Values of density of states near the Fermi level, maximum atomic spin moment and work function in films that contain palladium

Below are calculated density of states near the Fermi level, maximum atomic spin moment and work function for 6 films that contain palladium. The values come from PBE calculations run in SIESTA. Before these calculations, all structures were relaxed with PBEsol.

```
crystal          crystal structure                    film  DOS within 0.2 eV of the Fermi level (states/eV per atom)  max. spin moment of an atom (μB)  work function (eV)
FeNi2Pd2Pt(100)                 C2                   8.7 Å                                                        1.1                             3.172               5.023
Co2NiPd(110)                  Pmmm                   6.2 Å                                                        1.2                             1.867               4.880
Co3Pd2(110)                 I4/mmm                   3.7 Å                                                        1.2                             2.044               4.602
MnCoNiPd(110)                    –  8 Å, Co at the surface                                                        1.0                             3.506               4.527
FePd(11-20)                   R-3m                   8.0 Å                                                        0.8                             3.121               4.205
CoPd(11-20)                   R-3m                   9.2 Å                                                        1.2                             2.030               4.158
```

In the table, CoPd(11-20) has the smallest work function, 4.158 eV, and FeNi2Pd2Pt(100) the largest, 5.023 eV. There is no clear relation between work function and density of states near the Fermi level in this table. Crystals that contain nickel, 3 in total, average 4.810 eV in work function. The remaining crystals average 4.322 eV.